Calculations with PBEsol in the unnamed plane-wave code provided the change in volume per atom, distance to the site's neighbours, substitution energy and maximum gap near the Fermi level of 12 point defects in crystals that contain gallium, which are presented in the following table.

| crystal | crystal structure | defect | change in volume (%) | mean distance to neighbours (Å) | substitution energy (eV) | max. gap near the Fermi level (eV) |
|---|---|---|---|---|---|---|
| AlGaO3 | R32 | Ge-doped, cell of 40 atoms | 2.07 | 2.0389 | 5.74 | 3.177 |
| CaGa2O4 | spinel | Na-doped, cell of 28 atoms | −0.52 | 2.1651 | 4.62 | 2.716 |
| ScGaCu2O4 | P-3m1 | Hg-doped, cell of 32 atoms | 4.32 | 2.2719 | 4.53 | 0.868 |
| GaAl3N4 | Pm | Mg-doped, cell of 32 atoms | 1.38 | 2.0441 | 3.31 | 3.342 |
| Al6GaP7 | Cm | Hg-doped, cell of 42 atoms | 0.77 | 2.5022 | 2.30 | 1.338 |
| ZnAlGaO4 | Imma | In-doped, cell of 28 atoms | 3.94 | 2.0810 | 2.07 | 2.453 |
| Ga5AsP4 | Cm | Ge-doped, cell of 30 atoms | 0.40 | 2.3941 | 1.60 | 1.140 |
| GaN | wurtzite | V-doped, cell of 48 atoms | 0.31 | 1.9570 | 0.72 | 2.054 |
| Ga5As4P | Cm | In-doped, cell of 30 atoms | 1.51 | 2.5886 | 0.41 | 0.569 |
| Ga3InP4 | Amm2 | Mg-doped, cell of 32 atoms | −0.50 | 2.4558 | 0.25 | 1.009 |
| AlGaInP3 | P3m1 | Mg-doped, +1% biaxial strain in the (0001) plane, cell of 24 atoms | 0.24 | 2.4904 | 0.20 | 0.989 |
| GaAgSe2 | I-42d | Al-doped, cell of 40 atoms | −0.10 | 2.4056 | −0.64 | 0.309 |

In the majority of cases, the crystals of higher substitution energy are also those of larger maximum gap near the Fermi level. Hg-doped ScGaCu2O4 and V-doped GaN go against this tendency. Hg-doped ScGaCu2O4 has the higher substitution energy of the two (4.53 eV against 0.72 eV). Yet its maximum gap near the Fermi level is smaller: 0.868 eV against 2.054 eV.